### Values of band gaps across crystals of space group Pm

Calculations with PW91 in ABINIT give the band gaps of 6 crystals of space group Pm, collected in the table. Before the calculations, each crystal structure was relaxed with PBE. The mean atomic mass is not a calculated result but follows from the chemical formula.

```
crystal,band gap (eV),mean atomic mass (u)
Y3Sc4InN8,0.520,42.1
Y3Sc4GaN8,0.399,39.3
HfSiGeSn3N8,0.960,53.4
GaAlN2,2.783,31.2
Hf2GeSn3N8,0.731,64.1
Si2GeSn3N8,1.159,42.6
```

The data give no clear link between the band gap and the mean atomic mass. With 2.783 eV, GaAlN2 shows the largest band gap. Y3Sc4GaN8 shows the smallest, with 0.399 eV.